The table below lists the maximum gap near the Fermi level and distance to the site's neighbours of 16 titanium-doped crystals, all calculated with PBEsol in VASP.

```
crystal    crystal structure                      defect  max. gap near the Fermi level (eV)  mean distance to neighbours (Å)
ZrPtGe          half-Heusler  Ti-doped, cell of 24 atoms                               1.238                             2.58
La2ScAlO6                R-3  Ti-doped, cell of 40 atoms                               3.685                             2.01
Li2VCuS4               P-42m  Ti-doped, cell of 32 atoms                               1.230                             2.25
SnSeS                     C2  Ti-doped, cell of 24 atoms                               0.202                             2.55
ZrHf3O8                I-42m  Ti-doped, cell of 24 atoms                               3.353                             1.88
BaSnO3      cubic perovskite  Ti-doped, cell of 40 atoms                               1.456                             2.00
Al3GaO6                   R3  Ti-doped, cell of 40 atoms                               4.208                             2.03
Mg2ZrO4                 Imma  Ti-doped, cell of 28 atoms                               3.074                             1.99
HfO2                  P2_1/c  Ti-doped, cell of 24 atoms                               2.944                             2.08
YScF6                  Fm-3m  Ti-doped, cell of 32 atoms                               5.234                             1.99
VGaC2                    R3m  Ti-doped, cell of 28 atoms                               0.595                             2.04
Al3AsP2                 C222  Ti-doped, cell of 24 atoms                               1.077                             2.43
InNi2SbO6                 R3  Ti-doped, cell of 40 atoms                               0.260                             2.04
Lu2CdS4               spinel  Ti-doped, cell of 28 atoms                               0.756                             2.49
ZrO2                P4_2/nmc  Ti-doped, cell of 24 atoms                               3.491                             1.88
ScAlO3                   R32  Ti-doped, cell of 40 atoms                               3.330                             2.04
```

Of the crystals in the table, 3 contain sulfur. Their mean distance to the site's neighbours is 2.43 Å, while that of the rest is 2.08 Å. Taken as a whole, the entries with a larger maximum gap near the Fermi level show a smaller distance to the site's neighbours in most cases.

The trend does not hold for Ti-doped ZrPtGe and Ti-doped InNi2SbO6. Although the maximum gap near the Fermi level of Ti-doped ZrPtGe is larger (1.238 eV compared with 0.260 eV), its distance to the site's neighbours of 2.58 Å is larger than the 2.04 Å of Ti-doped InNi2SbO6. Likewise, Ti-doped Al3GaO6 has a larger maximum gap near the Fermi level than Ti-doped Mg2ZrO4 (4.208 eV and 3.074 eV, respectively), but a larger distance to the site's neighbours (2.03 Å and 1.99 Å).